Calculated electronic permittivity, volume per atom and minimum optical phonon frequency for crystals that contain oxygen

In this exercise we look at 6 crystals that contain oxygen. Their electronic permittivity, volume per atom and minimum optical phonon frequency were calculated with PBE, using Quantum ESPRESSO, and are listed in the table.

<table>
<tr><th>crystal</th><th>electronic relative permittivity</th><th>volume per atom (Å³)</th><th>min. optical phonon at Γ (cm⁻¹)</th></tr>
<tr><td>SnCO4 (I-4)</td><td>3.48</td><td>13.07</td><td>149.9</td></tr>
<tr><td>ZrHfO4 (Cmmm)</td><td>4.80</td><td>12.96</td><td>107.0</td></tr>
<tr><td>ZrTi3O8 (P-4m2)</td><td>6.05</td><td>12.39</td><td>-133.4</td></tr>
<tr><td>NaTaO3 (Pnma)</td><td>5.21</td><td>12.13</td><td>55.9</td></tr>
<tr><td>SnO2 (Fd-3m)</td><td>2.77</td><td>29.68</td><td>-131.4</td></tr>
<tr><td>SnSiO4 (I-4)</td><td>2.65</td><td>18.36</td><td>116.8</td></tr>
</table>

Of all the crystals listed, SnO2 has the largest volume per atom (29.68 Å³) and NaTaO3 the smallest (12.13 Å³). In most cases, a crystal with a higher electronic permittivity has a smaller volume per atom. Against this tendency, ZrTi3O8 has a higher electronic permittivity than NaTaO3 (6.05 against 5.21) and still a larger volume per atom (12.39 Å³ against 12.13 Å³). In the table above, a negative phonon frequency stands for an imaginary one, and an imaginary frequency means that the structure is not stable in this form.